The table below lists the density and mean nearest-neighbour distance of 10 crystals of space group P2_1/c, calculated with PET-OMAD-S in UPET. No calculation was needed for the mean atomic mass, which is obtained from the formula.

| crystal | mean atomic mass (u) | density (g/cm³) | mean nearest-neighbour distance (Å) |
|---|---|---|---|
| Pt5Se4 | 143 | 13.00 | 2.434 |
| OsSbSe | 130 | 10.92 | 2.504 |
| ZrHfSe4 | 98 | 6.62 | 2.616 |
| BaGa2As2 | 85 | 5.63 | 2.647 |
| RuAs4 | 80 | 7.17 | 2.433 |
| Ba2ZrHfS6 | 74 | 5.07 | 2.632 |
| SrBiO3 | 69 | 7.47 | 2.221 |
| RbBSe3 | 67 | 4.17 | 2.339 |
| HgP4 | 65 | 5.20 | 2.248 |
| KAuCl4 | 63 | 3.73 | 2.436 |

Crystals with a higher density tend to have a higher mean atomic mass as well, although the trend is not perfect. Compare SrBiO3 with BaGa2As2: SrBiO3 has the higher density (7.47 g/cm³ against 5.63 g/cm³) but the lower mean atomic mass (69 u against 85 u). Density is the mean atomic mass divided by the volume per atom. For BaGa2As2 the mean atomic mass is higher than for SrBiO3, but the volume per atom is larger as well (25.15 Å³ against 15.32 Å³), and this is enough to make BaGa2As2 the less dense of the two.